Calculated density of states near the Fermi level and c-axis product of resistivity and mean free path for crystals of space group P4mm that contain germanium

Here is a table of 8 crystals of space group P4mm that contain germanium with their density of states near the Fermi level and c-axis product of resistivity and mean free path, all calculated with PBEsol in VASP 6.6.1.

<table>
<tr><th>crystal</th><th>DOS within 0.2 eV of the Fermi level (states/eV per atom)</th><th>c-axis product of resistivity and mean free path (×10⁻¹⁶ Ω m²)</th></tr>
<tr><td>Mo2Si3Ge</td><td>0.101</td><td>43.790</td></tr>
<tr><td>HfTaV2Ge2</td><td>0.405</td><td>23.569</td></tr>
<tr><td>ZrTaV2Ge2</td><td>0.428</td><td>23.116</td></tr>
<tr><td>TiTaV2Ge2</td><td>0.451</td><td>19.308</td></tr>
<tr><td>NiRuSiGe</td><td>0.344</td><td>17.168</td></tr>
<tr><td>IrRuGePb</td><td>0.586</td><td>10.857</td></tr>
<tr><td>IrRuSiGe</td><td>0.469</td><td>9.975</td></tr>
<tr><td>Ni2Ir2SiGe</td><td>0.857</td><td>9.912</td></tr>
</table>

If you compare densities of states near the Fermi level and c-axis products of resistivity and mean free path, the crystals with the higher densities of states near the Fermi level mostly have the smaller c-axis products of resistivity and mean free path. ZrTaV2Ge2 goes against this. Its density of states near the Fermi level is higher than that of NiRuSiGe (0.428 states/eV per atom against 0.344 states/eV per atom), yet its c-axis product of resistivity and mean free path is larger (23.116 ×10⁻¹⁶ Ω m² against 17.168 ×10⁻¹⁶ Ω m²). The series TiTaV2Ge2 0.451 states/eV per atom, ZrTaV2Ge2 0.428 states/eV per atom, HfTaV2Ge2 0.405 states/eV per atom changes one element down a group, and the density of states near the Fermi level decreases each time.